### Table of density and mean nearest-neighbour distance: crystals of space group P2_1 that contain oxygen

For this table we calculated the density and mean nearest-neighbour distance of 13 crystals of space group P2_1 that contain oxygen, using PET-MAD-S 1.6 as implemented in UPET. No calculation was needed for the mean atomic mass, because it is set by the formula of each crystal.

```
crystal	density (g/cm³)	mean atomic mass (u)	mean nearest-neighbour distance (Å)
ZnI2O6	5.25	46.1	1.86
WMoO6	5.69	47.0	1.77
SiCO4	2.73	17.3	1.41
SiO2	2.24	20.0	1.61
Cd3Se3O10	5.32	45.9	1.79
Hf2S3O	6.92	78.2	2.28
ZrHfO4	7.90	55.6	2.08
HfWO4	10.86	71.1	2.03
HfTiO4	7.55	48.4	1.98
GeCN2O	4.49	25.7	1.51
AlPO4	2.19	20.3	1.56
ScTaO4	7.37	48.3	2.01
AlGaO3	3.49	28.9	1.74
```

As a rule of thumb for this set, the higher the mean atomic mass, the larger the mean nearest-neighbour distance, with some exceptions. An example that goes the other way: the mean atomic mass of GeCN2O (25.7 u) is higher than that of SiO2 (20.0 u), and still GeCN2O has a smaller mean nearest-neighbour distance, 1.51 Å compared with 1.61 Å. At the upper end of the mean nearest-neighbour distance range is Hf2S3O, with 2.28 Å. At the lower end is SiCO4, with 1.41 Å.